Each row gives one of 7 crystals that contain silicon. The columns hold the density and maximum zone-centre phonon frequency without LO shift, as calculated with PET-MAD-S 1.6 in UPET.

\begin{tabular}{lrrr}
\hline
crystal & structure & density (g/cm³) & max. phonon at Γ, no LO shift (cm⁻¹) \\
\hline
CaZrSi2Sb2 & Imm2 & 4.973 & 314 \\
Ni3Si & Cu3Au type & 8.146 & 327 \\
Si6SnPb9 & P3m1 & 6.899 & 345 \\
Si9GeC4 & Cm & 3.169 & 794 \\
TiSi5N8 & I-4 & 3.542 & 935 \\
SiC & Pmm2 & 3.153 & 947 \\
MgSiN2 & R3m & 3.093 & 1070 \\
\hline
\end{tabular}

The density tends to fall as the maximum zone-centre phonon frequency without LO shift rises. Some crystals do not follow this. Ni3Si and CaZrSi2Sb2 do not fit the tendency. The maximum zone-centre phonon frequency without LO shift is 327 cm⁻¹ for Ni3Si and 314 cm⁻¹ for CaZrSi2Sb2. The density is 8.146 g/cm³ for Ni3Si and 4.973 g/cm³ for CaZrSi2Sb2, so the density of Ni3Si is higher. The highest maximum zone-centre phonon frequency without LO shift here is 1070 cm⁻¹, for MgSiN2. The lowest is 314 cm⁻¹, for CaZrSi2Sb2.